### Crystals of space group P3m1 and their minimum optical phonon frequency and maximum zone-centre phonon frequency without LO shift

This table covers 9 crystals of space group P3m1. It gives their minimum optical phonon frequency and maximum zone-centre phonon frequency without LO shift, calculated with PBEsol. The program was the unnamed code. The mean atomic mass is taken directly from the formula.

```
crystal     min. optical phonon at Γ (cm⁻¹)  max. phonon at Γ, no LO shift (cm⁻¹)  mean atomic mass (u)
ZnHgTeSe                              24.34                                174.94                118.14
AlGaIn4Sb6                            23.06                                304.14                107.21
MgZn5Te5S                             22.55                                313.34                 85.11
Al3CuAg                               94.54                                336.02                 50.47
SiGe11                                38.95                                380.29                 68.92
AlGa2AsN2                             58.55                                641.85                 44.89
ScGa2InN4                             76.22                                677.93                 44.41
TiTaNb2C4                             89.97                                680.77                 57.83
Ta3VCN3                               99.08                                692.73                 80.98
```

In most cases a higher minimum optical phonon frequency goes with a higher maximum zone-centre phonon frequency without LO shift. This is a tendency, not a law. An exception: ZnHgTeSe has a higher minimum optical phonon frequency than MgZn5Te5S (24.34 cm⁻¹ against 22.55 cm⁻¹). Its maximum zone-centre phonon frequency without LO shift is lower all the same (174.94 cm⁻¹ against 313.34 cm⁻¹).